Table of volume per atom, density and band gap for crystals of space group P4/mmm

All values in the table were calculated with PBE using the unnamed plane-wave code. They cover the volume per atom, density and band gap of 6 crystals of space group P4/mmm.

```
crystal    volume per atom (Å³)  density (g/cm³)  band gap (eV)
LaNb4O                     22.0            6.633            0.0
Ca2SeO                     21.0            3.455            2.1
Ti3Al3Cu2                  15.0            4.866            0.0
Na6H5F                     13.9            1.617            3.9
Al3RuN                     12.1            5.367            0.1
Co3Ru2Si5                  11.6            7.455            0.0
```

A larger band gap mostly goes with a lower density. The trend does not hold for Al3RuN compared with Ti3Al3Cu2. With a band gap of 0.1 eV against 0.0 eV, Al3RuN still has the higher density, 5.367 g/cm³ against 4.866 g/cm³.

Slightly too large volumes, and hence slightly too low densities, are usual for PBE.